Maximum gap near the Fermi level and substitution energy of point defects in crystals that contain scandium from calculation

Using VASP with r2SCAN, the maximum gap near the Fermi level and substitution energy were calculated for 15 point defects in crystals that contain scandium, and the table below presents them side by side.

\begin{tabular}{lrrrr}
\hline
crystal & crystal structure & defect & max. gap near the Fermi level (eV) & substitution energy (eV) \\
\hline
ScTaSi2O8 & I-4m2 & Ge-doped, cell of 36 atoms & 4.092 & 4.010 \\
ScAl2InS6 & R3 & Hg-doped, cell of 40 atoms & 2.155 & 4.019 \\
MgSc2S4 & spinel & Y-doped, cell of 28 atoms & 2.020 & -0.377 \\
ScInN2 & P2/m & O-doped, cell of 24 atoms & 1.655 & -1.914 \\
YScAl4N6 & Cm & C-doped, cell of 36 atoms & 1.445 & 4.495 \\
YScInN3 & Cm & S-doped, cell of 24 atoms & 1.392 & 1.341 \\
Sc2S3 & Fddd & Se-doped, cell of 40 atoms & 1.354 & 0.439 \\
YSc4InN6 & Cm & Sn-doped, cell of 24 atoms & 1.280 & 5.644 \\
ScAlN2 & R-3m & Zn-doped, cell of 32 atoms & 1.012 & 4.241 \\
Sc5GaN6 & C2/m & Zr-doped, cell of 36 atoms & 0.811 & 0.203 \\
ScIn3S6 & R3 & Sb-doped, cell of 30 atoms & 0.646 & 2.831 \\
Sc4C3 & I-43d & Y-doped, cell of 56 atoms & 0.589 & 0.708 \\
YSc3AlN5 & Cm & C-doped, cell of 30 atoms & 0.457 & 4.339 \\
ScN & rock salt & Ca-doped, cell of 54 atoms & 0.412 & 3.639 \\
Y2Sc3N5 & Immm & C-doped, cell of 30 atoms & 0.258 & 4.263 \\
\hline
\end{tabular}

- Comparing the substitution energy with the maximum gap near the Fermi level across the table, we find no consistent pattern connecting them.
- A close similarity in substitution energy does not guarantee one in maximum gap near the Fermi level. Ge-doped ScTaSi2O8 (4.010 eV) and Hg-doped ScAl2InS6 (4.019 eV) are a case in point, with a maximum gap near the Fermi level of 4.092 eV and 2.155 eV.
- The maximum gap near the Fermi level ranges from 0.258 eV for C-doped Y2Sc3N5 up to 4.092 eV for Ge-doped ScTaSi2O8, so these two crystals mark the smallest and the largest maximum gap near the Fermi level in the table.

Throughout, the defects carry no charge, and their energies assume that atoms are exchanged with the pure elements.